Calculated formation energy and volume per atom for a set of crystals of three elements

Below are PBE values of formation energy and volume per atom for 10 crystals of three elements, obtained with GPAW 26.7.0.

```json
[
  {"crystal": "B2AsN (R3m)", "formation energy (eV/atom)": 0.17, "volume per atom (Å³)": 9.919},
  {"crystal": "NaInH4 (R-3m)", "formation energy (eV/atom)": 0.25, "volume per atom (Å³)": 11.571},
  {"crystal": "Zr3Al3C5 (P6_3/mmc)", "formation energy (eV/atom)": -0.62, "volume per atom (Å³)": 12.262},
  {"crystal": "ScGaN2 (P3m1)", "formation energy (eV/atom)": -0.97, "volume per atom (Å³)": 13.328},
  {"crystal": "Ti2NbAl5 (Pmm2)", "formation energy (eV/atom)": -0.39, "volume per atom (Å³)": 16.166},
  {"crystal": "In2Cu3Ag3 (Pmm2)", "formation energy (eV/atom)": 0.03, "volume per atom (Å³)": 16.794},
  {"crystal": "LiMg2Zn (Heusler)", "formation energy (eV/atom)": -0.14, "volume per atom (Å³)": 18.167},
  {"crystal": "Sn3Se2S (P-3m1)", "formation energy (eV/atom)": -0.42, "volume per atom (Å³)": 26.726},
  {"crystal": "TaVTe8 (P422)", "formation energy (eV/atom)": -0.22, "volume per atom (Å³)": 29.623},
  {"crystal": "In3SbAs2 (Pm)", "formation energy (eV/atom)": -0.20, "volume per atom (Å³)": 31.551}
]
```

Sorting by volume per atom reveals no consistent pattern in the formation energy. The formation energy is highest for NaInH4, at 0.25 eV/atom, and lowest for ScGaN2, at -0.97 eV/atom.